**Calculated values of Poisson's ratio, Grüneisen parameter, volume per atom and entropy at 298 K across crystals that contain tellurium**

For 16 crystals that contain tellurium, we calculated the Poisson's ratio, Grüneisen parameter, volume per atom and entropy at 298 K with PET-OMAD-S, using UPET 0.3.1, and the results are collected in the table below.

| crystal | Poisson's ratio | Grüneisen parameter at 300 K | volume per atom (Å³) | entropy at 298 K (J/(K·mol of atoms)) |
|---|---|---|---|---|
| Be2TeSe (P-4m2) | 0.238 | 0.90 | 19.438 | 24.6 |
| Ba4TeSe3 (Pm-3m) | 0.273 | 1.59 | 37.109 | 48.3 |
| ZnTe (wurtzite) | 0.292 | 1.03 | 28.019 | 41.1 |
| Zn4Te3Se (P-4m2) | 0.298 | 1.08 | 26.536 | 40.0 |
| K2HgSnTe4 (I-42m) | 0.300 | 1.22 | 32.942 | 49.5 |
| Zn4TeSe3 (P-43m) | 0.300 | 0.82 | 23.744 | 37.7 |
| Bi4Te3 (R-3m) | 0.306 | 1.17 | 33.575 | 53.2 |
| ZnCdTe2 (R3m) | 0.311 | 0.68 | 31.074 | 43.9 |
| Cd3TeSe2 (P-3m1) | 0.325 | 2.37 | 23.848 | 47.9 |
| AlCuTe2 (I-42d) | 0.332 | 0.80 | 26.977 | 38.5 |
| MgZn2TeSe2 (P3m1) | 0.334 | 0.73 | 25.577 | 37.5 |
| In2CuAgTe4 (I-4) | 0.345 | 0.53 | 31.417 | 45.8 |
| MgCd2Te2Se (P3m1) | 0.354 | 0.39 | 31.649 | 43.5 |
| MgTe (wurtzite) | 0.356 | 0.10 | 33.337 | 39.1 |
| Cd2TeS (Cm) | 0.363 | 0.49 | 29.186 | 42.6 |
| MgCd2TeS2 (P3m1) | 0.363 | 0.51 | 27.034 | 37.6 |

The largest Grüneisen parameter in the table belongs to Cd3TeSe2 (2.37), and the smallest belongs to MgTe (0.10). There is a broad tendency for the Grüneisen parameter to be smaller in crystals whose Poisson's ratio is higher.

The trend does not hold for Cd3TeSe2 and Be2TeSe. Although the Poisson's ratio of Cd3TeSe2, 0.325, is higher than that of Be2TeSe, 0.238, its Grüneisen parameter is larger, at 2.37 against 0.90. Of the entries, 4 crystals contain magnesium, and their mean Grüneisen parameter is 0.43, whereas the remaining crystals average 1.06.